# Calculated maximum gap near the Fermi level and maximum atomic spin moment of lead-doped crystals

For 7 lead-doped crystals, the table lists the maximum gap near the Fermi level and maximum atomic spin moment as computed with PBE. I ran all calculations in GPAW. For the crystal structures, I relied on a prior relaxation performed with PBEsol.

```
crystal    crystal structure                             defect  max. gap near the Fermi level (eV)  max. spin moment of an atom (μB)
Al3GaB2N6                 Cm         Pb-doped, cell of 36 atoms                                1.88                              0.14
Li3PO4                 P-43n         Pb-doped, cell of 32 atoms                                3.19                              0.26
LiAlS2                   R3m         Pb-doped, cell of 28 atoms                                1.74                              0.22
AlGaO3                   R-3         Pb-doped, cell of 40 atoms                                2.04                              0.23
Al2GaInO6                 R3         Pb-doped, cell of 40 atoms                                1.62                              0.21
GaAlN2                   R3m         Pb-doped, cell of 28 atoms                                1.60                              0.12
GaS                        –  Pb-doped, sheet, cell of 36 atoms                                1.33                              0.14
```

In terms of maximum gap near the Fermi level, Pb-doped Li3PO4 (3.19 eV) and Pb-doped GaS (1.33 eV) mark the two ends of the set. As a rule, though not without exceptions, the crystals with a larger maximum atomic spin moment are also those whose maximum gap near the Fermi level is larger. An exception: Pb-doped Al2GaInO6 has a larger maximum atomic spin moment than Pb-doped Al3GaB2N6 (0.21 μB against 0.14 μB), yet its maximum gap near the Fermi level of 1.62 eV is smaller than the 1.88 eV of Pb-doped Al3GaB2N6. The 3 crystals that contain oxygen have a mean maximum gap near the Fermi level of 2.28 eV, against 1.64 eV for the rest.